17 films that contain molybdenum. Columns: density of states near the Fermi level and work function. Values calculated with PBEsol, run in SIESTA. Geometry from a prior relaxation with r2SCAN.

| crystal | crystal structure | film | DOS within 0.2 eV of the Fermi level (states/eV per atom) | work function (eV) |
|---|---|---|---|---|
| Mo2O3(10-11) | R-3c | 9.7 Å | 0.4 | 3.93 |
| W2MoSi4Ge2(100) | Fmm2 | 4.6 Å | 0.6 | 4.64 |
| Ru2Mo(110) | C2/m | 7.8 Å | 1.0 | 3.89 |
| Pd8Mo(110) | I4/mmm | 11.6 Å | 1.0 | 4.87 |
| Zr3Ru2MoSi3(010) | Amm2 | 17.7 Å | 0.5 | 3.67 |
| Ti3MoSi2C6(100) | C2 | 4.8 Å | 0.3 | 4.06 |
| TaMo2(100) | Fmmm | 4.8 Å | 1.5 | 3.41 |
| WMoN(100) | I-4m2 | 6.3 Å | 0.6 | 3.88 |
| Co2MoB4(001) | Immm | 6.2 Å | 0.7 | 4.87 |
| Ta5CoMo4(110) | P4/mmm | 9.0 Å | 0.9 | 4.40 |
| Al3Ru4Mo(100) | I4/mmm | 10.6 Å | 0.7 | 4.78 |
| Nb3MoCN2(100) | I4mm | 10.9 Å | 0.6 | 3.43 |
| W3Mo2(001) | C2/m | 14.9 Å | 0.7 | 3.40 |
| WMo(100) | C2/m | 13.3 Å | 0.7 | 4.44 |
| TaMoN(110) | P4/nmm | 10.8 Å | 0.4 | 3.55 |
| TiTa4Mo5(110) | P4/mmm | 9.0 Å | 0.9 | 4.38 |
| W3MoSi8(010) | Cmmm | 11.7 Å | 0.4 | 4.42 |

Work function versus density of states near the Fermi level: no discernible pattern. Mean work function: 3.62 eV for the 3 crystals that contain nitrogen, 4.23 eV for the others.